Calculated density of states near the Fermi level and Fermi velocity of elemental crystals

Density of states near the Fermi level and Fermi velocity, calculated with HSE06 in VASP 6.6.1, for 7 elemental crystals. Values are below. Crystal structures: relaxed with PBEsol first. The values here were calculated on those.

```
crystal,structure,DOS within 0.2 eV of the Fermi level (states/eV per atom),mean Fermi velocity (×10⁵ m/s)
Pb,fcc,0.415,17.1
Sb,fcc,0.602,16.2
Au,hcp,0.247,15.5
Pb,hcp,0.465,13.6
Pt,Cmcm,1.064,7.2
Mo,fcc,0.922,6.7
Ba,bcc,0.984,4.8
```

The Fermi velocity of Pb (fcc) is the highest here, 17.1 ×10⁵ m/s. That of Ba is the lowest, 4.8 ×10⁵ m/s. Most crystals here follow one pattern. The higher the density of states near the Fermi level, the lower the Fermi velocity. A few break it. Pb (fcc) and Au go against this. Density of states near the Fermi level: 0.415 states/eV per atom for Pb (fcc), 0.247 states/eV per atom for Au. Fermi velocity: 17.1 ×10⁵ m/s for Pb (fcc), 15.5 ×10⁵ m/s for Au. So Pb (fcc) has the higher density of states near the Fermi level but the higher Fermi velocity.